**Net spin moment per atom and work function of films that contain cobalt**

The table below lists 9 films that contain cobalt with their net spin moment per atom and work function, all calculated with LDA in SIESTA. These runs start from structures that had already been relaxed with PBEsol.

```
crystal,crystal structure,film,net moment per atom (μB),work function (eV)
FeCo(010),Cmme,5.9 Å,2.17,5.021
Fe2CoNi(110),Pmmm,6.1 Å,1.88,4.978
FeCoNi2(110),P4mm,6.9 Å,1.39,4.591
CoRh(11-20),WC type,9.2 Å,1.20,4.535
CoNi(11-20),R-3m,7.3 Å,1.17,4.527
CoNi2Pt3(110),P4/mmm,5.7 Å,0.68,5.469
ZnCoSO(11-20),P3m1,3.4 Å,0.68,4.968
Co3PdPt2O6(010),C2/m,8.4 Å,0.14,4.687
Al2CoAg(110),P4/mmm,6.1 Å,0.05,4.781
```

In this table the net spin moment per atom and the work function show no clear relation. The 3 crystals that contain iron have a mean net spin moment per atom of 1.81 μB, against 0.65 μB for the rest. FeCo(010) has the largest net spin moment per atom in the table at 2.17 μB, and Al2CoAg(110) the smallest net spin moment per atom at 0.05 μB.